**Band gap and density for a set of crystals of three elements**

The following table gives calculated values of band gap and density for 8 crystals of three elements. All values were obtained with PBE in VASP.

| crystal | structure | band gap (eV) | density (g/cm³) |
|---|---|---|---|
| Na2GaCl3 | Immm | 3.19 | 2.5 |
| RbAgBr2 | P4/mmm | 1.21 | 4.3 |
| Na4HF3 | Pm-3m | 5.15 | 2.4 |
| Ba2TiO4 | P4/mmm | 1.92 | 4.6 |
| Ti2SnTe2 | I4/mmm | 0.00 | 6.9 |
| YTaSe3 | cubic perovskite | 0.00 | 6.7 |
| In5Sb3As2 | Pm | 0.00 | 6.7 |
| PdPtSe2 | P-3m1 | 0.00 | 10.0 |

In general, the density decreases as the band gap increases, although the correspondence is not strict. Ba2TiO4 departs from this tendency. Its band gap is larger than that of RbAgBr2 (1.92 eV against 1.21 eV), yet its density is higher (4.6 g/cm³ against 4.3 g/cm³). As a rule, PBE yields volumes a little above measured values and, accordingly, densities a little below them.